This table collects calculated minimum optical phonon frequency, lattice parameter a and maximum zone-centre phonon frequency without LO shift for 8 crystals of space group P4/nmm that contain bromine, obtained with PBE in Quantum ESPRESSO.

| crystal | min. optical phonon at Γ (cm⁻¹) | a (Å) | max. phonon at Γ, no LO shift (cm⁻¹) |
|---|---|---|---|
| SrBrF | 83.33 | 4.232 | 278.2 |
| BaBrF | 69.79 | 4.553 | 250.3 |
| BaBrCl | 38.83 | 4.930 | 189.3 |
| Ag2BrCl | 23.25 | 4.075 | 172.5 |
| Ag2IBr | 18.61 | 4.278 | 122.2 |
| PbBrCl | 14.39 | 5.127 | 159.5 |
| PbIBr | -25.70 | 5.460 | 109.0 |
| Ag2HBr | -408.46 | 3.721 | 1597.3 |

In this table, the maximum zone-centre phonon frequency without LO shift tends to fall as the lattice parameter a rises. The tendency does not hold for BaBrF and Ag2BrCl. With 4.553 Å against 4.075 Å, BaBrF leads in lattice parameter a, while its maximum zone-centre phonon frequency without LO shift of 250.3 cm⁻¹ is higher than the 172.5 cm⁻¹ of Ag2BrCl. The mean lattice parameter a is 4.025 Å among the 3 crystals that contain silver and 4.860 Å among the others.

A negative frequency in the table stands for an imaginary mode, which indicates that the structure is not stable as given.